## Young's modulus, longitudinal speed of sound and density for a set of crystals that contain phosphorus

We report the Young's modulus, longitudinal speed of sound and density of 10 crystals that contain phosphorus, calculated at the PBE level with VASP.

```json
[
  {"crystal": "Al3In3SbAs3P2", "structure": "P31m", "Young's modulus (GPa)": 79, "longitudinal speed of sound (km/s)": 4.772, "density (g/cm³)": 4.4},
  {"crystal": "Al4BiP3", "structure": "Amm2", "Young's modulus (GPa)": 93, "longitudinal speed of sound (km/s)": 5.631, "density (g/cm³)": 3.6},
  {"crystal": "Ga4SbP3", "structure": "Amm2", "Young's modulus (GPa)": 103, "longitudinal speed of sound (km/s)": 5.195, "density (g/cm³)": 4.5},
  {"crystal": "MgCuP", "structure": "Pnma", "Young's modulus (GPa)": 123, "longitudinal speed of sound (km/s)": 6.000, "density (g/cm³)": 4.4},
  {"crystal": "Y4P3N", "structure": "Pm-3m", "Young's modulus (GPa)": 162, "longitudinal speed of sound (km/s)": 6.307, "density (g/cm³)": 4.6},
  {"crystal": "ZrCoP", "structure": "half-Heusler", "Young's modulus (GPa)": 211, "longitudinal speed of sound (km/s)": 6.521, "density (g/cm³)": 6.5},
  {"crystal": "Ga6PN5", "structure": "P31m", "Young's modulus (GPa)": 220, "longitudinal speed of sound (km/s)": 6.899, "density (g/cm³)": 5.5},
  {"crystal": "Ta2AsP", "structure": "Pc", "Young's modulus (GPa)": 278, "longitudinal speed of sound (km/s)": 5.398, "density (g/cm³)": 11.6},
  {"crystal": "B6As2PN3", "structure": "P31m", "Young's modulus (GPa)": 325, "longitudinal speed of sound (km/s)": 9.401, "density (g/cm³)": 4.2},
  {"crystal": "B4PN3", "structure": "P-43m", "Young's modulus (GPa)": 597, "longitudinal speed of sound (km/s)": 13.853, "density (g/cm³)": 3.3}
]
```

Here the density and the longitudinal speed of sound appear largely unrelated. Ta2AsP shows the highest density in the table, at 11.6 g/cm³, while B4PN3 shows the lowest, at 3.3 g/cm³.